**Lead-doped crystals, with distance to the site's neighbours, maximum atomic spin moment and change in volume per atom**

Each of the 13 lead-doped crystals in this table has its distance to the site's neighbours, maximum atomic spin moment and change in volume per atom given, calculated with PBE in VASP.

| crystal | crystal structure | defect | mean distance to neighbours (Å) | max. spin moment of an atom (μB) | change in volume (%) |
|---|---|---|---|---|---|
| Fe2BiSbO6 | R3 | Pb-doped, cell of 40 atoms | 2.3405 | 3.758 | 8.008 |
| LiVNiO4 | Cmcm | Pb-doped, cell of 28 atoms | 2.4004 | 1.447 | 8.022 |
| Na6BrCl5 | Cmmm | Pb-doped, cell of 24 atoms | 3.1337 | 0.318 | 5.328 |
| LaYAl2O6 | Imm2 | Pb-doped, cell of 40 atoms | 2.2385 | 0.279 | 6.521 |
| La2AlGaO6 | R-3 | Pb-doped, cell of 40 atoms | 2.2627 | 0.279 | 4.825 |
| Al2O3 | R-3c | Pb-doped, cell of 40 atoms | 2.2623 | 0.277 | 4.778 |
| AlGaO3 | R3 | Pb-doped, cell of 40 atoms | 2.2766 | 0.252 | 4.369 |
| Ba2TaAlO6 | P4/mmm | Pb-doped, cell of 40 atoms | 2.3389 | 0.230 | 9.101 |
| In2Ge2O7 | C2/m | Pb-doped, cell of 33 atoms | 2.4036 | 0.217 | 1.663 |
| LiSn2BiO6 | R3 | Pb-doped, cell of 40 atoms | 2.3235 | 0.200 | −0.247 |
| In3BiO6 | R3 | Pb-doped, cell of 30 atoms | 2.4133 | 0.192 | 2.337 |
| Na3Sb | P6_3/mmc | Pb-doped, cell of 24 atoms | 3.4692 | 0.181 | 1.027 |
| Ga6AsN5 | P31m | Pb-doped, cell of 36 atoms | 2.3368 | 0.143 | 3.276 |

The change in volume per atom ranges from −0.247 % for Pb-doped LiSn2BiO6 up to 9.101 % for Pb-doped Ba2TaAlO6. Crystals with a larger maximum atomic spin moment mostly have a larger change in volume per atom too. Pb-doped Na6BrCl5 and Pb-doped Ba2TaAlO6 go against this. Pb-doped Na6BrCl5 has the larger maximum atomic spin moment, 0.318 μB to 0.230 μB, while its change in volume per atom of 5.328 % is smaller than the 9.101 % of Pb-doped Ba2TaAlO6.